# Computed elastic constant C44, formation energy and mean nearest-neighbour distance for crystals of two elements

Below are 13 crystals of two elements. Their elastic constant C44, formation energy and mean nearest-neighbour distance were calculated with WC. The program was Quantum ESPRESSO 7.5. The mean atomic mass comes from the formula alone. No calculation was needed for it.

\begin{tabular}{lrrrr}
\hline
crystal & C44 (GPa) & formation energy (eV/atom) & mean nearest-neighbour distance (Å) & mean atomic mass (u) \\
\hline
InN (rock salt) & 123.8 & 0.1419 & 2.3247 & 64 \\
ZnIn2 (fluorite) & 12.0 & 0.0369 & 2.8189 & 98 \\
HgTe (zinc blende) & 20.3 & -0.1135 & 2.8311 & 164 \\
GaN (rock salt) & 212.8 & -0.1422 & 2.1157 & 42 \\
GeSe (rock salt) & 32.5 & -0.2497 & 2.7845 & 76 \\
Al2Co (antifluorite) & 49.3 & -0.2795 & 2.4276 & 38 \\
Al3Rh (Cu3Au type) & 46.7 & -0.4917 & 2.7194 & 46 \\
CoSi2 (fluorite) & 92.2 & -0.5408 & 2.3044 & 38 \\
NbC (rock salt) & 171.8 & -0.6383 & 2.2289 & 52 \\
TiPd3 (Cu3Au type) & 124.5 & -0.6767 & 2.7417 & 92 \\
TiPt3 (Cu3Au type) & 151.7 & -0.8837 & 2.7620 & 158 \\
LaS (rock salt) & 23.6 & -2.2447 & 2.9064 & 85 \\
SiO2 (P3\_121) & 52.7 & -2.8401 & 1.6224 & 20 \\
\hline
\end{tabular}

The elastic constant C44 ranges from 12.0 GPa for ZnIn2 to 212.8 GPa for GaN. As a rule, a higher elastic constant C44 goes with a smaller mean nearest-neighbour distance in this table. The tendency does not hold for TiPt3 and SiO2. The elastic constant C44 of TiPt3 is 151.7 GPa, that of SiO2 is 52.7 GPa. The mean nearest-neighbour distance of TiPt3 is 2.7620 Å, that of SiO2 is 1.6224 Å, so it is larger for TiPt3. Compare TiPd3 with Al2Co. The elastic constant C44 is 124.5 GPa for TiPd3 and 49.3 GPa for Al2Co. TiPd3 thus has the higher elastic constant C44. Its mean nearest-neighbour distance is nevertheless larger, with 2.7417 Å versus 2.4276 Å. This is another exception.